### Numerical results for films with (100) faces: ionisation energy, band gap and electron affinity

Listed below are 15 films with (100) faces with their ionisation energy, band gap and electron affinity, calculated in VASP at the LAK level. The geometries had been relaxed with r2SCAN before the present calculations.

| crystal | crystal structure | film | ionisation energy (eV) | band gap (eV) | electron affinity (eV) |
|---|---|---|---|---|---|
| RbO(100) | Immm | 12.5 Å | 2.14 | 1.425 | 0.714 |
| ZrSe2(100) | Pca2_1 | 13.3 Å | 4.45 | 1.211 | 3.244 |
| Si5Ge(100) | Imm2 | 3.9 Å, H-capped | 5.31 | 2.642 | 2.673 |
| In3As2P(100) | Imm2 | 8.5 Å | 5.33 | 1.498 | 3.836 |
| Ge(100) | P4_32_12 | 5.9 Å, H-capped | 5.37 | 1.935 | 3.432 |
| B3P2N(100) | Imm2 | 7.5 Å | 5.92 | 1.429 | 4.495 |
| Ag3PS4(100) | Pmn2_1 | 7.5 Å | 5.98 | 2.642 | 3.336 |
| YClO(100) | P4/nmm | 9.7 Å | 6.25 | 4.787 | 1.466 |
| InHO2(100) | Pmn2_1 | 10.0 Å | 6.75 | 2.227 | 4.519 |
| PbHBrO(100) | Pnma | 10.9 Å | 6.88 | 3.427 | 3.449 |
| MgBi2O6(100) | P4_2/mnm | 9.7 Å | 8.22 | 0.976 | 7.239 |
| SnO2(100) | Pbcn | 9.5 Å | 8.33 | 1.758 | 6.570 |
| SnSiO4(100) | P-42_1m | 4.5 Å | 8.40 | 3.602 | 4.800 |
| GeO2(100) | rutile | 4.4 Å | 9.05 | 3.404 | 5.647 |
| SiO2(100) | rutile | 8.4 Å | 9.16 | 5.679 | 3.479 |

- The electron affinity ranges from 0.714 eV for RbO(100) to 7.239 eV for MgBi2O6(100).
- Across the table, the electron affinity mostly increases with the ionisation energy.
- Compared with In3As2P(100), YClO(100) has a higher ionisation energy (6.25 eV against 5.33 eV) but an electron affinity that is smaller (1.466 eV against 3.836 eV). This pair runs against the tendency.
- The comparison of SiO2(100) with MgBi2O6(100) gives a further exception. Although the ionisation energy of SiO2(100) is higher (9.16 eV against 8.22 eV), its electron affinity is smaller than that of MgBi2O6(100) (3.479 eV against 7.239 eV).